### Point defects in crystals that contain oxygen: outward shift of the neighbours and gap between filled and empty levels

The following table contains calculated values of the outward shift of the neighbours and gap between filled and empty levels for 8 point defects in crystals that contain oxygen. The calculations were carried out in VASP with PBE.

```
crystal     crystal structure                                            defect  mean outward shift of neighbours (Å)  gap between filled and empty levels (eV)
ZnAl2O4                spinel                      Al vacancy, cell of 27 atoms                                  0.20                                       0.0
LuAl3O6                    R3                      Lu vacancy, cell of 39 atoms                                  0.11                                       0.0
HfVO4                  Pmn2_1                Hf-on-V antisite, cell of 24 atoms                                  0.09                                       0.1
WMoO6                    P4mm                       W vacancy, cell of 31 atoms                                 −0.01                                       0.0
Hf2VAlO8                  I-4  V-on-Hf antisite (site 1 of 2), cell of 24 atoms                                 −0.05                                       0.2
MgZn4Cd3O8               P3m1         O vacancy (site 5 of 8), cell of 47 atoms                                 −0.12                                       0.4
TiTaGaO6               P4_2nm         O vacancy (site 2 of 3), cell of 35 atoms                                 −0.13                                       1.0
SiO2                   P6_322         O vacancy (site 1 of 2), cell of 35 atoms                                 −0.32                                       5.3
```

The smallest outward shift of the neighbours is obtained for the O vacancy in SiO2, with −0.32 Å, and the largest for the Al vacancy in ZnAl2O4, with 0.20 Å. For most entries, a larger outward shift of the neighbours is accompanied by a smaller gap between filled and empty levels. This does not hold for the Hf-on-V antisite in HfVO4 and the W vacancy in WMoO6. The outward shift of the neighbours of the Hf-on-V antisite in HfVO4 is larger (0.09 Å against −0.01 Å), but its gap between filled and empty levels is larger (0.1 eV against 0.0 eV).